Comparing electron affinity, minimum direct gap and ionisation energy across films with (11-20) faces

For this part of the report we calculated the electron affinity, minimum direct gap and ionisation energy of 9 films with (11-20) faces using PBE+D3(BJ) in CP2K, and the results are collected in the table. The structures we used were relaxed beforehand with a different method, PBEsol.

```
crystal           crystal structure    film  electron affinity (eV)  minimum direct gap (eV)  ionisation energy (eV)
NaLiCl2(11-20)                 R-3m   9.4 Å                   1.788                     4.61                   6.396
InGaZnO4(11-20)                 R3m   6.6 Å                   4.744                     1.74                   6.376
Al4SbAsP2(11-20)                R3m   8.0 Å                   4.311                     1.20                   5.202
ZnCdHgTe3(11-20)               P3m1   6.7 Å                   3.532                     1.52                   5.054
Hg2TeSe(11-20)                 P3m1  11.2 Å                   4.363                     0.67                   5.035
AlGaInAs3(11-20)               P3m1   8.2 Å                   3.829                     1.32                   4.953
SiC3(11-20)                     R3m   5.6 Å                   4.490                     0.50                   4.916
CuCl(11-20)                wurtzite   3.7 Å                   3.175                     1.69                   4.862
La2SeO2(11-20)                P-3m1   4.0 Å                   1.911                     2.69                   4.402
```

Crystals with a larger electron affinity mostly have a smaller minimum direct gap. This does not hold for InGaZnO4(11-20) and Al4SbAsP2(11-20), though: the electron affinity of InGaZnO4(11-20) is larger (4.744 eV compared with 4.311 eV), yet its minimum direct gap is larger than that of Al4SbAsP2(11-20) (1.74 eV compared with 1.20 eV). Of all the crystals in the table, NaLiCl2(11-20) has the largest minimum direct gap (4.61 eV) and SiC3(11-20) the smallest (0.50 eV).